Electron affinity, mean nearest-neighbour distance, ionisation energy and surface energy of films with (110) faces that contain selenium from calculation

The following table reports calculated electron affinity, mean nearest-neighbour distance, ionisation energy and surface energy for 17 films with (110) faces that contain selenium, obtained with PBEsol in VASP 6.6.1.

| crystal | crystal structure | film | electron affinity (eV) | mean nearest-neighbour distance (Å) | ionisation energy (eV) | surface energy (J/m²) |
|---|---|---|---|---|---|---|
| TlCuSe2(110) | I-42d | 8.3 Å | 4.741 | 2.4122 | 4.9 | 0.351 |
| SnSeS(110) | Imma | 5.3 Å | 4.702 | 2.5188 | 5.7 | 0.333 |
| Cd2SeS(110) | P4/mmm | 5.5 Å | 4.631 | 2.6562 | 5.3 | 0.267 |
| CdSe(110) | zinc blende | 10.8 Å | 4.458 | 2.6001 | 5.7 | 0.343 |
| GaAgSe2(110) | I-42d | 8.4 Å | 4.266 | 2.4220 | 5.7 | 0.333 |
| Hg2TeSe(110) | Pmc2_1 | 3.9 Å | 4.254 | 2.6364 | 5.2 | 0.140 |
| Pb3TeSe2(110) | P2/m | 7.6 Å | 4.169 | 2.8651 | 4.9 | 0.414 |
| AlAgSe2(110) | I-42d | 8.4 Å | 4.048 | 2.4131 | 5.8 | 0.389 |
| GaCuSe2(110) | I-42d | 7.9 Å | 4.024 | 2.3540 | 5.2 | 0.425 |
| Pb2TeSe(110) | P4mm | 12.7 Å | 3.938 | 2.9324 | 4.5 | 0.196 |
| BeSe(110) | zinc blende | 9.1 Å | 3.927 | 2.1830 | 6.0 | 0.625 |
| Pb3TeSeS(110) | I4mm | 9.3 Å | 3.771 | 2.8805 | 4.4 | 0.243 |
| Pb2SeS(110) | P4/mmm | 9.0 Å | 3.768 | 2.9087 | 4.4 | 0.288 |
| ZnSe(110) | zinc blende | 6.0 Å | 3.738 | 2.3963 | 5.7 | 0.444 |
| SnPb4Se5(110) | I4/mmm | 12.1 Å | 3.668 | 2.8649 | 4.3 | 0.237 |
| PbSe(110) | rock salt | 8.6 Å | 3.660 | 2.8468 | 4.7 | 0.362 |
| SrMgSe2(110) | P4/mmm | 8.9 Å | 3.599 | 2.7942 | 4.5 | 0.280 |

With a mean nearest-neighbour distance of 2.9324 Å, Pb2TeSe(110) stands at the upper end of the range, while BeSe(110), at 2.1830 Å, marks the lower end. The ionisation energy and the mean nearest-neighbour distance are inversely correlated: where the ionisation energy is higher, the mean nearest-neighbour distance is usually smaller. Comparing SnSeS(110) and GaCuSe2(110) shows a deviation from this behaviour, since SnSeS(110) combines a higher ionisation energy (5.7 eV against 5.2 eV) with a mean nearest-neighbour distance that is larger (2.5188 Å against 2.3540 Å).